## Calculated band gaps for crystals of two elements

This page collects the band gaps of 11 crystals of two elements, as calculated with HSE06 in VASP. The crystal structures were relaxed beforehand with rVV10. The mean atomic mass is not a calculated result. It follows directly from the chemical formula.

| crystal | structure | band gap (eV) | mean atomic mass (u) |
|---|---|---|---|
| BN | Fmm2 | 4.7 | 12.4 |
| BN | P-6m2 | 5.7 | 12.4 |
| MoO3 | P2_1/m | 3.1 | 36.0 |
| GaN | Fmm2 | 1.9 | 41.9 |
| MoS3 | P2_1/m | 1.0 | 48.0 |
| PdS2 | Pa-3 | 0.0 | 56.8 |
| CdO | P4/nmm | 0.0 | 64.2 |
| MoSe2 | CdI2 type | 0.0 | 84.6 |
| MoSe2 | R3m | 1.4 | 84.6 |
| GeTe | NiAs type | 0.0 | 100.1 |
| SnTe2 | CdI2 type | 0.0 | 124.6 |

Crystals with a higher mean atomic mass mostly show a smaller band gap, with some exceptions. Comparing MoSe2 (R3m) and PdS2 shows an exception. The mean atomic mass is higher for MoSe2 (R3m) (84.6 u) than for PdS2 (56.8 u). The band gap, however, is larger for MoSe2 (R3m) (1.4 eV) than for PdS2 (0.0 eV). The mean band gap is 4.1 eV for the 3 crystals that contain nitrogen and 0.7 eV for all the others.